Comparing net spin moment per atom and formation energy across crystals of space group P-3m1

Here we look at 11 crystals of space group P-3m1. Their net spin moment per atom and formation energy were calculated with PBE, using VASP, and are given in the table. We did not need any calculation for the mean atomic mass, because it comes straight from the formula.

| crystal | net moment per atom (μB) | formation energy (eV/atom) | mean atomic mass (u) |
|---|---|---|---|
| Hg3Ru9BC2 | 0.271 | 0.37 | 103.1 |
| Ga3Ni9Mo2 | 0.000 | 0.14 | 66.4 |
| Mg4ZnNiGe2 | 0.000 | -0.07 | 45.8 |
| Ba7V2Al11 | 0.000 | -0.08 | 68.0 |
| MnFeSe2 | 1.247 | -0.22 | 67.2 |
| Fe3Ni2Pd4Si3 | 0.804 | -0.26 | 66.2 |
| AlCoRh2 | 0.000 | -0.30 | 72.9 |
| ZrTiFeCo3 | 0.462 | -0.30 | 62.0 |
| V7Pt18Ir3 | 0.243 | -0.43 | 158.7 |
| Cr2NiO3 | 0.000 | -1.05 | 35.1 |
| Cs4VBiCl12 | 0.016 | -1.51 | 67.6 |

Ga3Ni9Mo2 and Fe3Ni2Pd4Si3 have nearly the same mean atomic mass (66.4 u and 66.2 u), but their net spin moments per atom are clearly different (0.000 μB and 0.804 μB). For these crystals, the net spin moment per atom does not follow the mean atomic mass in any obvious way. On average, the net spin moment per atom is 0.838 μB for the 3 crystals that contain iron and 0.066 μB for the rest.